**Calculated volumes per atom of crystals of space group I-42d**

The table below lists the volumes per atom of 14 crystals of space group I-42d, as they were calculated with PET-MAD-S 1.6+D3(BJ) in UPET 0.3.1. Unlike the other columns, the mean atomic mass was not calculated but taken from the chemical formula.

```
crystal  volume per atom (Å³)  mean atomic mass (u)
ScAlN2                  12.20                  25.0
SiO2                    14.61                  20.0
GaCuS2                  18.33                  49.3
SnO2                    20.90                  50.2
ZnSiAs2                 21.14                  60.8
GaCuSe2                 21.49                  72.8
CaSiAs2                 23.55                  54.5
InCuSe2                 24.16                  84.1
SiSe2                   25.26                  62.0
SnS2                    26.85                  60.9
GaCuTe2                 26.90                  97.1
InAgSe2                 27.48                  95.2
CdSnAs2                 27.90                  95.2
NaGaTe2                 32.83                  87.0
```

Among the crystals of the table, NaGaTe2 had the largest volume per atom, at 32.83 Å³, and ScAlN2 the smallest, at 12.20 Å³. The volume per atom and the mean atomic mass went largely together: a larger volume per atom usually came with a higher mean atomic mass. This did not hold for NaGaTe2 and GaCuTe2. The volume per atom of NaGaTe2 was larger (32.83 Å³ against 26.90 Å³), while its mean atomic mass was lower (87.0 u against 97.1 u).